Table of formation energy and mean nearest-neighbour distance for crystals that contain molybdenum

This table holds calculated values for 8 crystals that contain molybdenum. It gives their formation energy and mean nearest-neighbour distance. MACE-MPA-0 in MACE was used. The column for mean atomic mass follows directly from each formula.

```
crystal    structure  formation energy (eV/atom)  mean nearest-neighbour distance (Å)  mean atomic mass (u)
TiVMo6N8       P-3m1                     -0.5824                                2.146                 49.16
HfMoN2        P4/nmm                     -1.0460                                2.151                 75.61
MgMoN2      P6_3/mmc                     -0.7705                                2.160                 37.07
ZrHfMo4N6       P3m1                     -0.6170                                2.215                 61.46
PtMo3          Pm-3n                     -0.1260                                2.580                120.73
NiAgMo2         Pmm2                      0.3268                                2.654                 89.62
NbAl6Mo       P4/mmm                     -0.3845                                2.657                 43.84
W5Mo3         P4/mmm                     -0.0008                                2.742                150.88
```

The formation energy and the mean nearest-neighbour distance tend to rise together. A higher formation energy mostly goes with a larger mean nearest-neighbour distance. One exception is TiVMo6N8. It has a higher formation energy than MgMoN2 (-0.5824 eV/atom against -0.7705 eV/atom), but a smaller mean nearest-neighbour distance (2.146 Å against 2.160 Å). The largest value of the mean nearest-neighbour distance is 2.742 Å, for W5Mo3. The smallest is 2.146 Å, for TiVMo6N8.